### Fermi velocity, density of states near the Fermi level and density of crystals of four elements

The following table reports the Fermi velocity, density of states near the Fermi level and density of 12 crystals of four elements. All values were computed at the r2SCAN+SOC level with the unnamed plane-wave code.

\begin{tabular}{lrrrr}
\hline
crystal & structure & mean Fermi velocity (×10⁵ m/s) & DOS within 0.2 eV of the Fermi level (states/eV per atom) & density (g/cm³) \\
\hline
LiScAuSn & F-43m & 4.389 & 0.502 & 8.3 \\
TiCuRuW & P4mm & 3.872 & 0.406 & 11.5 \\
IrRuSiGe & P4mm & 5.224 & 0.426 & 12.1 \\
HgGeTeS & P4/mmm & 7.326 & 0.239 & 7.4 \\
TiCuRhW & P4mm & 2.712 & 0.680 & 11.5 \\
PtIrWMo & Pmmm & 5.013 & 0.544 & 18.5 \\
TiIrRuW & P4mm & 2.908 & 0.862 & 14.5 \\
TiCuIrW & P4mm & 2.643 & 0.667 & 14.0 \\
HfTaCN & R3m & 7.723 & 0.285 & 14.0 \\
RhIrWMo & Pmmm & 7.109 & 0.466 & 16.3 \\
TaMoCN & R3m & 5.740 & 0.344 & 11.6 \\
TiCuPtW & P4mm & 2.230 & 0.889 & 13.8 \\
\hline
\end{tabular}

The density of states near the Fermi level tends to be lower where the Fermi velocity is higher, although the trend is not strict. An exception is PtIrWMo: its Fermi velocity (5.013 ×10⁵ m/s) is higher than that of TiCuRuW (3.872 ×10⁵ m/s), yet its density of states near the Fermi level (0.544 states/eV per atom) is higher than that of TiCuRuW (0.406 states/eV per atom). The highest Fermi velocity in the table is that of HfTaCN, at 7.723 ×10⁵ m/s, whereas TiCuPtW, at 2.230 ×10⁵ m/s, has the lowest. For the 5 crystals that contain titanium, the mean Fermi velocity amounts to 2.873 ×10⁵ m/s. The remaining crystals average 6.075 ×10⁵ m/s.

These results do not imply that all of the crystals can be prepared. Calculations of this kind are silent on that question, and some of the structures are hypothetical.